Crystals of four elements: calculated band gap and effective electron mass

Here we look at 11 crystals of four elements. Their band gap and effective electron mass, as listed below, are results of calculations with LDA, performed in SIESTA. The crystal structures used here had previously been relaxed with rVV10. Unlike the other columns, the mean atomic mass does not come from the calculations but from the formula of each crystal.

| crystal | structure | band gap (eV) | electron mass (mₑ) | mean atomic mass (u) |
|---|---|---|---|---|
| ScGe2SbTe5 | P3m1 | 0.4 | 0.3 | 105.6 |
| GeSnSb4S8 | R-3m | 0.4 | 0.2 | 66.8 |
| AlGaBN3 | P-3m1 | 1.7 | 0.9 | 24.9 |
| NbPb2BiO6 | Pmm2 | 1.2 | 0.5 | 81.2 |
| GeBi2Sb2S7 | P3m1 | 0.4 | 0.2 | 79.9 |
| ZnGeSn2O4 | P4/nmm | 0.7 | 0.4 | 54.9 |
| GeBiSbTe4 | R-3m | 0.4 | 0.1 | 130.5 |
| Sr2NbBiO6 | Pmm2 | 1.3 | 1.6 | 57.3 |
| ScBiSb2Te6 | Cm | 0.6 | 0.4 | 126.3 |
| NbSn2BiO6 | Pmm2 | 1.5 | 0.6 | 63.5 |
| GeSb2Te2S2 | R3m | 0.5 | 0.2 | 90.8 |

There is a general tendency for the effective electron mass to be larger where the band gap is larger. The trend does not hold for GeSb2Te2S2 and ScGe2SbTe5. Although the band gap of GeSb2Te2S2 is larger (0.5 eV compared with 0.4 eV), its effective electron mass of 0.2 mₑ is smaller than the 0.3 mₑ of ScGe2SbTe5. Among these crystals, the effective electron mass is largest for Sr2NbBiO6 and smallest for GeBiSbTe4, with values of 1.6 mₑ and 0.1 mₑ respectively. Of the crystals in the table, 6 contain germanium. Their mean effective electron mass is 0.2 mₑ, whereas the remaining crystals have a mean of 0.8 mₑ.